Crystals that contain ruthenium: calculated density of states near the Fermi level, formation energy and volume per atom

The table below lists the density of states near the Fermi level, formation energy and volume per atom of 16 crystals that contain ruthenium, which I calculated with PBE in the unnamed plane-wave code.

| crystal | DOS within 0.2 eV of the Fermi level (states/eV per atom) | formation energy (eV/atom) | volume per atom (Å³) |
|---|---|---|---|
| Ru2SiGe (P4/mmm) | 0.2 | −0.404 | 13.339 |
| CoNiRuSi6 (P3m1) | 0.4 | −0.377 | 13.773 |
| Sc2AlRuO6 (I4/m) | 0.4 | −2.347 | 10.394 |
| BaSrRu2O6 (I-42m) | 0.4 | −1.752 | 12.808 |
| SrRu2PbO6 (I-42m) | 0.5 | −1.354 | 12.503 |
| Ru2SnPbO6 (P4/mmm) | 0.5 | −0.856 | 12.574 |
| TiTaNb3Ru5 (Pm) | 0.5 | −0.376 | 15.703 |
| Sc2Co3Ru3C2 (P-4m2) | 0.6 | −0.298 | 12.363 |
| ZrRuN2 (P-3m1) | 0.7 | −0.338 | 11.154 |
| VRuN (I-4m2) | 0.8 | −0.308 | 11.024 |
| Ti2NbRu4W (Pmmm) | 0.9 | −0.369 | 15.019 |
| PdIrRu2Si2 (P-6m2) | 0.9 | −0.277 | 13.753 |
| CoPdRu2Si2 (P-6m2) | 1.1 | −0.257 | 13.007 |
| NiRu3 (Cmc2_1) | 1.1 | 0.089 | 13.148 |
| Co2RuSi (Heusler) | 1.1 | −0.039 | 12.019 |
| NiPtRu2 (C2/m) | 1.5 | 0.093 | 13.600 |

The formation energy ranges from −2.347 eV/atom for Sc2AlRuO6 to 0.093 eV/atom for NiPtRu2. I see a tendency for the density of states near the Fermi level to follow the formation energy: where the formation energy is higher, the density of states near the Fermi level is mostly higher too. An example against the trend: CoNiRuSi6 has a higher formation energy than SrRu2PbO6, −0.377 eV/atom compared with −1.354 eV/atom, and still a lower density of states near the Fermi level, 0.4 states/eV per atom compared with 0.5 states/eV per atom. Mean formation energy: −1.577 eV/atom for the 4 crystals that contain oxygen, −0.238 eV/atom for the others.